**Results for crystals of space group Cm: Debye temperature and bulk modulus**

Listed here are Debye temperature and bulk modulus for 16 crystals of space group Cm. They were obtained from calculations with UPET 0.3.1 at the PET-OMat-S level.

| crystal | elastic Debye temperature (K) | bulk modulus (GPa) |
|---|---|---|
| W3Mo2N5 | 488.7 | 357.09 |
| MnCo2NiB2 | 594.5 | 221.52 |
| Ta3NbN4O4 | 417.8 | 220.60 |
| CuRh | 350.2 | 184.16 |
| AlGa3In2N6 | 541.4 | 149.25 |
| Al5Ni2Cu2Ir | 436.2 | 140.02 |
| Si3Sn2C3 | 505.6 | 116.59 |
| Ni3Au2Sn2 | 202.6 | 114.66 |
| MnZn2Cd3O6 | 283.4 | 103.60 |
| Si7GeSn2C2 | 426.5 | 85.17 |
| Al5InAs5P | 362.8 | 65.57 |
| Si3Ge5SnPb | 293.9 | 55.39 |
| Al3GaIn2Sb2As4 | 279.3 | 52.89 |
| GaIn2SbAs2 | 233.9 | 46.45 |
| AlGaInSb3 | 224.9 | 42.30 |
| Cd5Te2Se2S | 177.7 | 41.21 |

- The Debye temperature ranges from 177.7 K for Cd5Te2Se2S to 594.5 K for MnCo2NiB2.
- In general, the Debye temperature is higher where the bulk modulus is higher. The relation is a tendency, not a rule.
- The tendency does not hold for Ta3NbN4O4 compared with Si3Sn2C3. With a higher bulk modulus (220.60 GPa, against 116.59 GPa for Si3Sn2C3), Ta3NbN4O4 has a lower Debye temperature, 417.8 K against 505.6 K.
- A mean Debye temperature of 482.6 K is found for the 3 crystals that contain nitrogen, and one of 336.3 K for the rest.
- With almost equal bulk moduli, 116.59 GPa for Si3Sn2C3 and 114.66 GPa for Ni3Au2Sn2, the two crystals differ clearly in Debye temperature, at 505.6 K and 202.6 K.